## Data for crystals of space group I-42m: calculated volume per atom and band gap

Listed here are 13 crystals of space group I-42m with their volume per atom and band gap. These are calculated values, obtained with r2SCAN in VASP, not measurements. The mean atomic mass needs no calculation of this kind, since it is fixed by the formula of each crystal.

```
crystal      volume per atom (Å³)  band gap (eV)  mean atomic mass (u)
GaCd2CuS4                   21.86            1.0                    61
AgAu2PSe4                   24.68            0.0                   106
Cu2HgSbS4                   22.00            0.0                    72
AlCo4Si3Ge4                 13.70            0.0                    53
VAg3O4                      15.19            0.8                    55
GaIn3S4                     24.55            0.4                    68
CoCu2GeSe4                  21.33            0.0                    72
MgZn2CdS4                   21.66            2.6                    49
InAgSi2O6                    9.17            0.7                    37
ZnIn2S4                     24.27            2.0                    60
BaTiAl2O6                   10.55            1.8                    34
MgGa2SiAs4                  23.10            1.2                    61
KTi2BiO6                    11.80            2.5                    44
```

Of the crystals listed, AgAu2PSe4 has the largest volume per atom, at 24.68 Å³, and InAgSi2O6 has the smallest volume per atom, at 9.17 Å³. As a rule, crystals with a larger volume per atom also have a higher mean atomic mass, though the tendency is not strict. ZnIn2S4 and CoCu2GeSe4 show an exception. The volume per atom is larger for ZnIn2S4 (24.27 Å³, against 21.33 Å³ for CoCu2GeSe4), yet the mean atomic mass of ZnIn2S4 is lower: 60 u against 72 u. The 4 crystals that contain oxygen have a mean volume per atom of 11.68 Å³. For the others the mean is 21.91 Å³.